# Results for crystals of three elements: refractive index and volume per atom

For 7 crystals of three elements we compute the refractive index and volume per atom with PBEsol in Quantum ESPRESSO 7.5. The table gives the values.

```
crystal     structure  long-wavelength refractive index  volume per atom (Å³)
K2TeCl6         Fm-3m                              1.87                 28.43
Mg3ZnO4          Pmmm                              1.92                  9.44
ZrHfO4           Pban                              2.30                 10.99
BaHF     half-Heusler                              1.72                 19.76
Cs2ClF         P4/mmm                              1.55                 35.01
SnSiO4         Pmn2_1                              2.02                  9.94
K2PdH4         I4/mmm                              1.72                 17.93
```

- Among the crystals, ZrHfO4 reaches the highest refractive index with 2.30, while Cs2ClF shows the lowest refractive index with 1.55.
- In most cases a larger volume per atom comes with a lower refractive index.
- ZrHfO4 departs from this tendency. Its volume per atom is larger than that of Mg3ZnO4 (10.99 Å³ against 9.44 Å³), but its refractive index is higher (2.30 against 1.92).
- The mean refractive index is 2.08 among the 3 crystals that contain oxygen and 1.72 among the others.